We calculate Poisson's ratio, longitudinal speed of sound, Debye temperature and bulk modulus for 15 crystals that contain tin with PET-OMat-S, using UPET, and list them below.

```
crystal	Poisson's ratio	longitudinal speed of sound (km/s)	elastic Debye temperature (K)	bulk modulus (GPa)
Ag2WSnO6 (R-3)	0.31	5.588	419.64	162
Ti2FeNiSn2 (P-4m2)	0.35	4.849	300.51	113
Ni3Cu3Sn2 (Pm)	0.35	4.606	308.12	139
Al3Cu2Sn (Fmm2)	0.34	4.539	293.12	77
NaLaSn2S6 (P4/mmm)	0.36	4.401	236.03	53
Cu4Hg2GeSnS8 (Amm2)	0.33	4.203	253.72	64
Nb6SnPb (Pm-3)	0.44	4.113	164.14	140
In2Cu9Sn (P-3m1)	0.37	4.110	260.98	108
Na2FeSnS4 (I-42m)	0.39	4.100	197.32	37
GaPt9Sn2 (P-3m1)	0.37	3.929	236.50	196
CoSn (CsCl type)	0.43	3.835	182.44	115
CoNiSn2 (P4/mmm)	0.46	3.536	125.88	105
In3Ni3Sn2 (Pm)	0.38	3.454	192.54	71
Th2Sn3Bi3 (R-3m)	0.37	2.862	141.93	61
Cs4SnPb3I12 (Pm)	0.29	1.766	87.02	9
```

The longitudinal speed of sound ranges from 1.766 km/s for Cs4SnPb3I12 to 5.588 km/s for Ag2WSnO6. Across the table, longitudinal speeds of sound and Debye temperatures mostly rise together. Exceptions exist, among them NaLaSn2S6 and In2Cu9Sn. The longitudinal speed of sound of NaLaSn2S6 is higher (4.401 km/s versus 4.110 km/s), while its Debye temperature is lower (236.03 K versus 260.98 K).